### Films with (11-20) faces compared by band gap, ionisation energy and electron affinity

The values below are calculated with LDA in VASP 6.6.1 and cover the band gap, ionisation energy and electron affinity of 6 films with (11-20) faces. Before these calculations, the crystal structures are relaxed with PBEsol.

```
crystal           crystal structure                     film  band gap (eV)  ionisation energy (eV)  electron affinity (eV)
CdHgTeSe(11-20)                P3m1                    6.7 Å           1.20                    5.70                   4.496
AlIn2AsP2(11-20)               P3m1                    8.2 Å           1.18                    5.45                   4.270
In2TeC(11-20)                   R3m                    3.9 Å           1.04                    5.24                   4.198
AlSb(11-20)                       –  11 Å, Sb at the surface           1.07                    5.19                   4.124
GeSn(11-20)                    P3m1          4.3 Å, H-capped           1.40                    5.06                   3.655
Si(11-20)                  P6_3/mmc          7.6 Å, H-capped           1.57                    5.04                   3.468
```

The order by ionisation energy matches the order by electron affinity for every crystal in the table.